The 17 point defects in crystals that contain fluorine in the table come with their change in volume per atom and distance to the site's neighbours. These are PET-OMat-S results from UPET 0.3.1.

```json
[
  {"crystal": "YF3", "crystal structure": "Pnma", "defect": "12.5% Ti", "change in volume (%)": -2.319, "mean distance to neighbours (Å)": 2.157},
  {"crystal": "SrCuSeF", "crystal structure": "P4/nmm", "defect": "12.5% Na", "change in volume (%)": -0.153, "mean distance to neighbours (Å)": 2.366},
  {"crystal": "AlF3", "crystal structure": "ReO3 type", "defect": "Ti-doped, cell of 32 atoms", "change in volume (%)": 0.012, "mean distance to neighbours (Å)": 1.954},
  {"crystal": "SrMgF4", "crystal structure": "Cmc2_1", "defect": "Li-doped, cell of 24 atoms", "change in volume (%)": 0.350, "mean distance to neighbours (Å)": 2.066},
  {"crystal": "Li2CrF6", "crystal structure": "P4_2/mnm", "defect": "Fe-doped, cell of 36 atoms", "change in volume (%)": 0.646, "mean distance to neighbours (Å)": 1.936},
  {"crystal": "SrZnPF", "crystal structure": "P4/nmm", "defect": "Ge-doped, cell of 32 atoms", "change in volume (%)": 1.053, "mean distance to neighbours (Å)": 2.552},
  {"crystal": "LiPF6", "crystal structure": "R-3", "defect": "As-doped, +3% biaxial strain in the (0001) plane, cell of 32 atoms", "change in volume (%)": 1.266, "mean distance to neighbours (Å)": 1.770},
  {"crystal": "RbKAl2F8", "crystal structure": "Cmmm", "defect": "Si-doped, cell of 24 atoms", "change in volume (%)": 1.292, "mean distance to neighbours (Å)": 1.770},
  {"crystal": "Y2PF3", "crystal structure": "Cmmm", "defect": "Si-doped, cell of 24 atoms", "change in volume (%)": 1.989, "mean distance to neighbours (Å)": 2.855},
  {"crystal": "CaF2", "crystal structure": "fluorite", "defect": "Si-doped, cell of 24 atoms", "change in volume (%)": 2.342, "mean distance to neighbours (Å)": 2.468},
  {"crystal": "K2NiF4", "crystal structure": "I4/mmm", "defect": "Cr-doped, cell of 28 atoms", "change in volume (%)": 2.472, "mean distance to neighbours (Å)": 2.092},
  {"crystal": "Mg3CdF8", "crystal structure": "Cmcm", "defect": "Na-doped, cell of 24 atoms", "change in volume (%)": 3.495, "mean distance to neighbours (Å)": 2.245},
  {"crystal": "GaF3", "crystal structure": "R-3c", "defect": "4.17% S", "change in volume (%)": 4.106, "mean distance to neighbours (Å)": 2.273},
  {"crystal": "Na4LiF5", "crystal structure": "R-3m", "defect": "Hg-doped, cell of 30 atoms", "change in volume (%)": 4.901, "mean distance to neighbours (Å)": 2.563},
  {"crystal": "Rb2MgF4", "crystal structure": "I4/mmm", "defect": "Au-doped, cell of 35 atoms", "change in volume (%)": 4.980, "mean distance to neighbours (Å)": 2.302},
  {"crystal": "PaNa3F8", "crystal structure": "I4/mmm", "defect": "Ba-doped, cell of 24 atoms", "change in volume (%)": 9.873, "mean distance to neighbours (Å)": 2.618},
  {"crystal": "BeF2", "crystal structure": "P3_121", "defect": "16.7% Li", "change in volume (%)": 12.241, "mean distance to neighbours (Å)": 1.847}
]
```

The table shows no clear link between distance to the site's neighbours and change in volume per atom. BeF2 with 16.7% Li has the largest change in volume per atom here (12.241 %). YF3 with 12.5% Ti has the smallest (-2.319 %).